## Crystals of three elements, elastic constant C33, elastic constant C44 and bulk modulus

Data: elastic constant C33, elastic constant C44 and bulk modulus of 21 crystals of three elements, each value calculated in MACE with MACE-MPA-0+D3(BJ).

| crystal | C33 (GPa) | C44 (GPa) | bulk modulus (GPa) |
|---|---|---|---|
| Sn2SeS3 (R-3m) | 104 | 26.3 | 48.25 |
| YIO (P4/nmm) | 24 | 6.3 | 30.54 |
| Al6SbAs5 (P3m1) | 146 | 29.1 | 84.18 |
| Zn3H4O5 (P-3m1) | 101 | 20.5 | 66.91 |
| Ga2BiN3 (P3m1) | 250 | 12.7 | 133.31 |
| AlAgTe2 (P3m1) | 100 | 3.7 | 55.60 |
| NaLiTe (P4/nmm) | 48 | 9.3 | 26.10 |
| InAgSe2 (P-4m2) | 61 | 13.4 | 47.10 |
| VSnS4 (P3m1) | 63 | 5.4 | 45.17 |
| In4I3Cl (P3m1) | 15 | 6.8 | 5.55 |
| AlInO3 (R32) | 283 | 84.2 | 194.36 |
| Ga4Se3S (P3m1) | 53 | 12.6 | 37.40 |
| In5Sb2As3 (R3m) | 80 | 14.9 | 49.28 |
| AlIn3Bi4 (P3m1) | 67 | 8.7 | 39.11 |
| GaTlS2 (P3m1) | 63 | 8.3 | 28.03 |
| AlNO4 (P3_121) | 219 | 49.1 | 87.44 |
| InCuO2 (R-3m) | 296 | 12.8 | 114.17 |
| LiCoO2 (R-3m) | 267 | 44.5 | 174.40 |
| Sc2TeSe2 (R3m) | 53 | 18.3 | 29.90 |
| In2SeS (P6_3mc) | 55 | 14.5 | 35.32 |
| GaAlAs2 (P-4m2) | 110 | 48.6 | 80.83 |

The highest elastic constant C33 belongs to InCuO2 (296 GPa), the lowest elastic constant C33 to In4I3Cl (15 GPa). A higher elastic constant C33 generally goes with a higher bulk modulus.

Compare GaTlS2 with Ga4Se3S: the elastic constant C33 is 63 GPa and 53 GPa, so GaTlS2 has the higher elastic constant C33. The bulk modulus of GaTlS2 (28.03 GPa) is nevertheless lower than that of Ga4Se3S (37.40 GPa). Sn2SeS3 and AlAgTe2 deviate too: the higher elastic constant C33 belongs to Sn2SeS3 (104 GPa, against 100 GPa for AlAgTe2), but so does the lower bulk modulus (48.25 GPa, against 55.60 GPa). Of the crystals in the table, 6 contain oxygen. Their mean elastic constant C33 is 198 GPa, against 85 GPa for the remaining ones.